## Minimum direct gap and ionisation energy of films with (11-20) faces from calculation

Using SIESTA, we computed the minimum direct gap and ionisation energy of 10 films with (11-20) faces at the PBEsol+D3(BJ) level. The results are listed in the table. Prior to these calculations, the crystal structures were relaxed with r2SCAN.

| crystal | crystal structure | film | minimum direct gap (eV) | ionisation energy (eV) |
|---|---|---|---|---|
| ZnSiO3(11-20) | R3m | 11.0 Å | 3.0 | 6.8 |
| In5Sb2AsP2(11-20) | R3m | 8.7 Å | 1.0 | 4.8 |
| AlIn2P2N(11-20) | P3m1 | 7.7 Å | 1.0 | 5.3 |
| InCdSbS(11-20) | R3m | 11.0 Å | 1.0 | 4.9 |
| Al3GaP2N2(11-20) | P3m1 | 8.7 Å | 1.0 | 5.0 |
| KIO3(11-20) | R3m | 6.2 Å | 3.3 | 6.2 |
| Ge(11-20) | P6_3/mmc | 6.0 Å, H-capped | 2.5 | 4.9 |
| MgSiO3(11-20) | R3c | 9.7 Å | 3.5 | 6.4 |
| GaInS3(11-20) | R3c | 6.4 Å | 1.2 | 6.0 |
| Cd4HgS5(11-20) | R3m | 6.2 Å | 1.7 | 5.7 |

Values of the ionisation energy span the interval between 4.8 eV, found for In5Sb2AsP2(11-20), and 6.8 eV, found for ZnSiO3(11-20). The ionisation energy and the minimum direct gap are positively correlated: where the ionisation energy is higher, the minimum direct gap is usually larger too. For AlIn2P2N(11-20) and Ge(11-20) the trend is reversed: AlIn2P2N(11-20) has the higher ionisation energy of the two (5.3 eV against 4.9 eV), while its minimum direct gap is smaller (1.0 eV against 2.5 eV).